**Films that contain silicon compared by maximum atomic spin moment, density of states near the Fermi level and work function**

The table below lists the maximum atomic spin moment, density of states near the Fermi level and work function of 10 films that contain silicon. All values were calculated with PBE in Quantum ESPRESSO.

```
crystal          crystal structure                     film  max. spin moment of an atom (μB)  DOS within 0.2 eV of the Fermi level (states/eV per atom)  work function (eV)
MnNi2Si(110)                     –   8 Å, Mn at the surface                             3.642                                                        0.6                 4.6
CoSi(110)                        –  10 Å, Co at the surface                             0.602                                                        0.6                 4.8
Hf2TiVSi4(100)                   –    7 Å, V at the surface                             1.224                                                        0.6                 4.0
MnIrSi(010)                   Pnma                    5.8 Å                             3.562                                                        0.7                 4.7
CaMnSi(100)                 P4/nmm                    5.9 Å                             2.346                                                        0.7                 3.2
Ti4GaSi2Ge(010)                  –  10 Å, Ge at the surface                             0.569                                                        0.8                 4.1
TiMoSi2(010)                     –   8 Å, Mo at the surface                             0.008                                                        0.8                 4.2
Fe2SiGe(001)                  P2_1                    9.2 Å                             2.141                                                        0.8                 4.5
HfCoSi(110)           half-Heusler                    6.1 Å                             0.001                                                        0.9                 4.0
YTiSi(100)                  P4/nmm                    6.1 Å                             0.382                                                        1.0                 3.5
```

The maximum atomic spin moment is largest for MnNi2Si(110) (3.642 μB) and smallest for HfCoSi(110) (0.001 μB). The maximum atomic spin moment and the density of states near the Fermi level tend to move in opposite directions here: a larger maximum atomic spin moment usually comes with a lower density of states near the Fermi level. MnIrSi(010) and CoSi(110) go against this trend. MnIrSi(010) has the larger maximum atomic spin moment of the two (3.562 μB against 0.602 μB), yet its density of states near the Fermi level (0.7 states/eV per atom) is higher than that of CoSi(110) (0.6 states/eV per atom). If we separate out the 3 crystals that contain manganese, their mean maximum atomic spin moment comes to 3.183 μB, against 0.704 μB for the rest.